# Computed values of distance to the site's neighbours, change in volume per atom and substitution energy for point defects in crystals that contain aluminium

I used the unnamed code with PBEsol to calculate the distance to the site's neighbours, change in volume per atom and substitution energy for 17 point defects in crystals that contain aluminium. The table gives the values I obtained.

```
crystal,crystal structure,defect,mean distance to neighbours (Å),change in volume (%),substitution energy (eV)
AlInIr6,P4/mmm,"Pd-doped, cell of 32 atoms",2.791,0.08,-0.6
AlRu,CsCl type,"Co-doped, cell of 32 atoms",2.549,-0.76,0.1
Ti3Al,P6_3/mmc,"W-doped, cell of 24 atoms",2.819,-0.54,0.4
LaAlO3,R-3c,"Er-doped, cell of 40 atoms",2.635,-0.81,0.9
AlSb,zinc blende,"Hg-doped, cell of 54 atoms",2.752,0.44,0.9
TaNb3Al12,P2/m,"Ni-doped, cell of 32 atoms",2.773,-0.59,1.0
Al,I4/mmm,"Pb-doped, cell of 36 atoms",2.981,2.89,1.4
GaAlAs2,P3m1,"Pb-doped, cell of 48 atoms",2.704,1.89,1.7
Al2Ru,I4/mmm,"Cd-doped, cell of 48 atoms",2.838,0.91,1.9
Zr2Al4C5,R-3m,"B-doped, cell of 33 atoms",2.084,1.35,2.1
AlNi,CsCl type,"Mg-doped, cell of 32 atoms",2.616,2.50,2.1
AlAs,zinc blende,"Fe-doped, cell of 54 atoms",2.402,-0.23,2.4
Al3Pt2,P-3m1,"Pb-doped, cell of 45 atoms",2.928,1.58,2.4
AlCuS2,I-42d,"Pb-doped, cell of 32 atoms",2.640,3.24,2.9
AlB2,P6/mmm,"Sn-doped, cell of 24 atoms",2.525,6.01,3.4
Al2O3,C2/m,"Ge-doped, cell of 60 atoms",1.886,1.06,5.6
AlN,wurtzite,"Ge-doped, cell of 48 atoms",2.281,3.71,8.2
```

Of all the crystals in the table, Ge-doped AlN has the highest substitution energy (8.2 eV) and Pd-doped AlInIr6 the lowest (-0.6 eV). In general I found that a larger change in volume per atom goes together with a higher substitution energy, but not in every case. I noticed at least one case that does not fit. With 2.89 %, the change in volume per atom of Pb-doped Al is larger than the -0.23 % of Fe-doped AlAs, but the substitution energy of Pb-doped Al is lower, at 1.4 eV against 2.4 eV.

All defects I considered are neutral. Their energies refer to atoms exchanged with the pure elements.